# Crystals of space group P4/mmm: calculated formation energy, elastic constant C12 and volume per atom

For 7 crystals of space group P4/mmm, the formation energy, elastic constant C12 and volume per atom were computed with LDA. The program used was Quantum ESPRESSO 7.5. The table summarises the results.

| crystal | formation energy (eV/atom) | C12 (GPa) | volume per atom (Å³) |
|---|---|---|---|
| Li5GaTeN2 | −0.6257 | 17.36 | 14.723 |
| Li5InTeN2 | −0.5465 | 32.42 | 15.590 |
| YScN2 | −2.1367 | 105.86 | 12.526 |
| TiAlN2 | −1.7368 | 134.84 | 8.731 |
| Ti2PtW | −0.5765 | 172.18 | 14.822 |
| PtWMo2 | −0.0966 | 263.19 | 14.936 |
| Nb2CN | −1.0333 | 298.85 | 10.581 |

Among these crystals, the elastic constant C12 is highest for Nb2CN and lowest for Li5GaTeN2, with values of 298.85 GPa and 17.36 GPa respectively. If we compare volume per atom and elastic constant C12, no consistent pattern emerges in this set. Although Li5GaTeN2 and Ti2PtW have almost equal volume per atom, 14.723 Å³ and 14.822 Å³, their values of elastic constant C12 are clearly different, 17.36 GPa and 172.18 GPa.